# Survey of crystals of three elements: volume per atom and density

This table gives calculated volume per atom and density for 12 crystals of three elements. The method is PBE, and the program is VASP. Mean atomic masses are given by the formula of each crystal and are not results of the calculations.

```
crystal,structure,volume per atom (Å³),density (g/cm³),mean atomic mass (u)
Li3ZrN2,Cmmm,9.28,4.18,23.34
Ga2SnH6,Fm-3m,11.85,4.11,29.36
MgSnO2,C2/m,12.75,5.70,43.75
Si4BN3,F222,14.37,2.38,20.65
Sc2BP3,Pm,15.43,3.47,32.27
Mg3CdS4,Fmm2,18.69,3.48,39.20
RbAl4Cl,P-6m2,24.39,2.60,38.14
MgSn4N,F-43m,25.86,5.49,85.53
GeSn5Se6,P-3m1,26.79,5.89,95.00
SnPb2S3,P1,26.83,6.49,104.88
SnAs2Se,P1,28.29,5.10,86.88
KSrBr3,cubic perovskite,42.87,2.84,73.29
```

SnPb2S3 has the highest density in the table, 6.49 g/cm³, and Si4BN3 has the lowest, at 2.38 g/cm³. The density and the mean atomic mass tend to rise together: a higher density usually comes with a higher mean atomic mass. Compare Li3ZrN2 with KSrBr3: a higher density for Li3ZrN2 (4.18 g/cm³ against 2.84 g/cm³) comes with a lower mean atomic mass (23.34 u against 73.29 u). For KSrBr3 the mean atomic mass is larger than for Li3ZrN2, but the volume per atom is larger still, 42.87 Å³ against 9.28 Å³. Density being mean atomic mass over volume per atom, KSrBr3 ends up the less dense crystal. For the density, the mean is 5.46 g/cm³ over the 6 crystals that contain tin and 3.16 g/cm³ over all others.